## The band gaps of crystals that contain gallium

Using VASP at the G0W0@PBE level, we calculated the band gaps of 12 crystals that contain gallium. The table summarizes the results. The crystal structures were relaxed beforehand with PBE. Unlike the other columns, the mean atomic mass comes directly from the formula, not from the calculations.

| crystal | band gap (eV) | mean atomic mass (u) |
|---|---|---|
| Ga2InAs2P (Imm2) | 0.89 | 73 |
| GaIn3P4 (P-4m2) | 1.06 | 67 |
| AlGa2As2P (P3m1) | 1.50 | 58 |
| AlGaAsP (Pmm2) | 2.07 | 51 |
| AlGaAg2O4 (P-3m1) | 2.08 | 47 |
| AlGa3P4 (Amm2) | 2.19 | 45 |
| Al2GaP3 (P3m1) | 2.23 | 36 |
| AlGaCu2O4 (P2/m) | 2.40 | 36 |
| AlGaIn2O6 (R3) | 3.39 | 42 |
| MgScGaO4 (R3m) | 4.84 | 29 |
| AlGaO3 (Cm) | 5.21 | 29 |
| CsGaF4 (I-4m2) | 9.65 | 46 |

The band gap spans from 0.89 eV for Ga2InAs2P to 9.65 eV for CsGaF4. Crystals with a higher mean atomic mass tend to have a smaller band gap. Compared with Al2GaP3, CsGaF4 has a higher mean atomic mass, 46 u against 36 u, and nevertheless a larger band gap, 9.65 eV against 2.23 eV. Averaged over the 6 crystals that contain phosphorus, the band gap is 1.66 eV. The remaining crystals average 4.59 eV.

Whether each of these crystals can actually be made is not addressed by such calculations. Some are known only as hypothetical structures.